The table below gives the volume per atom and net spin moment per atom of 19 crystals of three elements, calculated with PBEsol in VASP.

```
crystal       structure  volume per atom (Å³)  net moment per atom (μB)
FeNiB2            I-4m2                  7.79                     0.224
MnMoN2            P-6m2                  9.04                     0.000
Ni3SO6               R3                  9.05                     0.200
FeCN2              Cmcm                  9.66                     0.000
Fe3Co4Ni5        P4/mmm                 10.57                     1.432
Fe3Co4Ni          P-6m2                 10.64                     1.743
MnFeNi6           Fm-3m                 10.72                     1.217
MnFe4W           P6_3mc                 11.33                     0.982
Co2NiPt          P4/mmm                 11.70                     1.163
Mn2NiIr            C2/m                 11.88                     0.000
CrPO5              P4/n                 12.04                     0.143
Co3Ni2Pt3          Pmm2                 12.30                     0.955
V6NiSi             Pm-3                 12.43                     0.112
GdNi2Si3         P6/mmm                 13.99                     1.128
BaNiF4           Cmc2_1                 14.26                     0.333
Gd2SeO             R-3m                 18.64                     0.000
GdNiSb     half-Heusler                 20.94                     2.333
CeHgSn           P6_3mc                 25.09                     0.338
Ca3Ce3Sn2          Pmmm                 27.89                     0.440
```

Although the net spin moment per atom of BaNiF4 (0.333 μB) is close to that of CeHgSn (0.338 μB), their volumes per atom differ markedly: 14.26 Å³ against 25.09 Å³. No clear relationship between the net spin moment per atom and the volume per atom emerges from this table. A mean net spin moment per atom of 1.323 μB is found for the 4 crystals that contain cobalt, and one of 0.497 μB for those that do not.